## Density and volume per atom for a set of crystals of space group P6_3/mmc

This section collects density and volume per atom for 9 crystals of space group P6_3/mmc. The values are results of PBE calculations carried out with the unnamed plane-wave code. Note on the table: the mean atomic mass follows from the formula and is not an output of the calculations.

<table>
<tr><th>crystal</th><th>density (g/cm³)</th><th>mean atomic mass (u)</th><th>volume per atom (Å³)</th></tr>
<tr><td>TaHO2</td><td>9.20</td><td>53</td><td>9.7</td></tr>
<tr><td>IrB3</td><td>9.50</td><td>56</td><td>9.8</td></tr>
<tr><td>W2S</td><td>14.72</td><td>133</td><td>15.0</td></tr>
<tr><td>MoAs3</td><td>7.32</td><td>80</td><td>18.2</td></tr>
<tr><td>TlB</td><td>8.83</td><td>108</td><td>20.2</td></tr>
<tr><td>Mg</td><td>1.75</td><td>24</td><td>23.0</td></tr>
<tr><td>KF</td><td>2.00</td><td>29</td><td>24.1</td></tr>
<tr><td>In</td><td>6.93</td><td>115</td><td>27.5</td></tr>
<tr><td>MoTe2</td><td>7.00</td><td>117</td><td>27.8</td></tr>
</table>

Among these crystals, MoTe2 has the largest volume per atom (27.8 Å³), while TaHO2 has the smallest (9.7 Å³). There is a general tendency for the volume per atom to be smaller in crystals whose density is higher. An exception is found in MoTe2 and Mg. The density is 7.00 g/cm³ for MoTe2 and 1.75 g/cm³ for Mg, so MoTe2 has the higher density, while its volume per atom, 27.8 Å³, is larger than that of Mg, 23.0 Å³. MoTe2 has the larger volume per atom, yet it is denser than Mg. The explanation is the mean atomic mass: 117 u for MoTe2 and 24 u for Mg. Dividing mass by volume, the heavier atoms of MoTe2 give it the higher density.